**Worked example: maximum atomic spin moments of crystals that contain tellurium**

Using PBE as implemented in GPAW, the maximum atomic spin moments were calculated for 6 crystals that contain tellurium. The results are shown below. The mean atomic mass is taken from the formula, not computed in the calculations.

| crystal | structure | max. spin moment of an atom (μB) | mean atomic mass (u) |
|---|---|---|---|
| VSn3TeS7 | R3m | 0.975 | 63.26 |
| Ni2TeO | P2_1/m | 0.625 | 65.25 |
| TlFe3Te3 | P6_3/m | 2.139 | 107.82 |
| GaMo4Te8 | F-43m | 0.190 | 113.41 |
| Co3Bi2Te2 | C2/m | 0.610 | 121.42 |
| MnHgTe2 | P-4m2 | 4.143 | 127.68 |

Of the crystals in the table, MnHgTe2 has the largest maximum atomic spin moment, 4.143 μB, and GaMo4Te8 the smallest, 0.190 μB. Knowing the mean atomic mass of a crystal here tells us little about its maximum atomic spin moment.